### Calculated c-axis product of resistivity and mean free path and density of states near the Fermi level of crystals of space group R3m

We calculated the c-axis product of resistivity and mean free path and density of states near the Fermi level of 6 crystals of space group R3m with PBE, using VASP, and the results are listed below.

```
crystal   c-axis product of resistivity and mean free path (×10⁻¹⁶ Ω m²)  DOS within 0.2 eV of the Fermi level (states/eV per atom)
Ga2AsN                                                             107.4                                                        0.1
Ga2Cu2Pt                                                            18.2                                                        0.4
VWCN                                                                28.5                                                        0.5
Al2NiCu                                                             10.2                                                        0.5
HfWMoC2                                                              9.9                                                        0.7
TiCrC                                                               12.7                                                        0.9
```

If you compare pairs of crystals, the one with the higher density of states near the Fermi level mostly has the smaller c-axis product of resistivity and mean free path. An example that breaks the pattern: VWCN (density of states near the Fermi level 0.5 states/eV per atom, c-axis product of resistivity and mean free path 28.5 ×10⁻¹⁶ Ω m²) and Ga2Cu2Pt (density of states near the Fermi level 0.4 states/eV per atom, c-axis product of resistivity and mean free path 18.2 ×10⁻¹⁶ Ω m²). Although the density of states near the Fermi level of VWCN is higher, its c-axis product of resistivity and mean free path is larger. Averaged over the 3 crystals that contain carbon, the density of states near the Fermi level is 0.7 states/eV per atom, compared with 0.3 states/eV per atom for the rest. Among these crystals, TiCrC has the highest density of states near the Fermi level (0.9 states/eV per atom) and Ga2AsN the lowest (0.1 states/eV per atom).